This entry collects the minimum direct gap and electron affinity of 11 films with (11-20) faces. All values come from AM05 calculations run in SIESTA. Atomic positions and cells were taken from a prior relaxation with r2SCAN.

\begin{tabular}{lrrrr}
\hline
crystal & crystal structure & film & minimum direct gap (eV) & electron affinity (eV) \\
\hline
Cd5SeS4(11-20) & R3m & 6.2 Å & 1.95 & 3.7 \\
WO3(11-20) & P6/mmm & 12.4 Å & 1.02 & 6.3 \\
LiNbO3(11-20) & R3c & 5.1 Å & 3.52 & 2.6 \\
AlGa4P5(11-20) & R3m & 5.8 Å & 0.55 & 4.9 \\
CdSnPbTe3(11-20) & P3m1 & 4.4 Å & 1.14 & 3.9 \\
Al4GaAsP4(11-20) & R3m & 5.8 Å & 0.39 & 4.9 \\
CdPbTeS(11-20) & R3m & 6.3 Å & 2.06 & 3.0 \\
Ca2PI(11-20) & R-3m & 8.6 Å & 1.78 & 1.7 \\
Zn2Cd3Se2S3(11-20) & R3m & 8.1 Å & 1.95 & 3.9 \\
LaLuO3(11-20) & P3m1 & 5.6 Å & 3.38 & 0.7 \\
Al2InPN2(11-20) & P3m1 & 6.9 Å & 0.60 & 4.2 \\
\hline
\end{tabular}

At 3.52 eV, the minimum direct gap of LiNbO3(11-20) is the largest listed, whereas that of Al4GaAsP4(11-20), at 0.39 eV, is the smallest. Crystals with a larger minimum direct gap tend to have a smaller electron affinity, though the trend is not strict. Among the crystals that break the pattern are CdPbTeS(11-20) and Ca2PI(11-20), where a larger minimum direct gap for CdPbTeS(11-20) (2.06 eV against 1.78 eV) goes with a larger electron affinity (3.0 eV against 1.7 eV).